**Computed distance to the site's neighbours and density of states near the Fermi level for bromine-doped crystals**

For this sheet I ran r2SCAN calculations in VASP on 12 bromine-doped crystals. The table gives the resulting distance to the site's neighbours and density of states near the Fermi level.

<table>
<tr><th>crystal</th><th>crystal structure</th><th>defect</th><th>mean distance to neighbours (Å)</th><th>DOS within 0.4 eV of the Fermi level (states/eV per atom)</th></tr>
<tr><td>CdO</td><td>rock salt</td><td>Br-doped, cell of 32 atoms</td><td>2.6340</td><td>0.04</td></tr>
<tr><td>PdTeSe</td><td>P3m1</td><td>Br-doped, cell of 27 atoms</td><td>2.6745</td><td>0.41</td></tr>
<tr><td>PdTe</td><td>NiAs type</td><td>Br-doped, cell of 32 atoms</td><td>2.9225</td><td>0.52</td></tr>
<tr><td>Nb2PC</td><td>P6_3/mmc</td><td>Br-doped, cell of 32 atoms</td><td>2.7283</td><td>0.36</td></tr>
<tr><td>CuAsS</td><td>Pnma</td><td>Br-doped, cell of 24 atoms</td><td>2.6336</td><td>0.18</td></tr>
<tr><td>PdSe2</td><td>Pa-3</td><td>Br-doped, cell of 24 atoms</td><td>2.7765</td><td>0.54</td></tr>
<tr><td>InAuTe2</td><td>R3m</td><td>Br-doped, cell of 28 atoms</td><td>3.2181</td><td>0.18</td></tr>
<tr><td>HfC</td><td>rock salt</td><td>Br-doped, cell of 32 atoms</td><td>2.5462</td><td>0.19</td></tr>
<tr><td>AlMo4S8</td><td>F-43m</td><td>Br-doped, cell of 26 atoms</td><td>2.4868</td><td>0.28</td></tr>
<tr><td>RuO2</td><td>P4_2/mnm</td><td>Br-doped, cell of 24 atoms</td><td>2.2982</td><td>0.60</td></tr>
<tr><td>MgSe2</td><td>P6_3/mmc</td><td>Br-doped, cell of 24 atoms</td><td>2.7112</td><td>0.20</td></tr>
<tr><td>ThN</td><td>rock salt</td><td>Br-doped, cell of 32 atoms</td><td>2.8054</td><td>0.42</td></tr>
</table>

In this table Br-doped RuO2 has the highest density of states near the Fermi level, 0.60 states/eV per atom, and Br-doped CdO the lowest, 0.04 states/eV per atom. Sorting the crystals by distance to the site's neighbours does not bring their density of states near the Fermi level into any recognisable order. I average the density of states near the Fermi level separately: 0.49 states/eV per atom for the 3 crystals that contain palladium, and 0.27 states/eV per atom for the rest.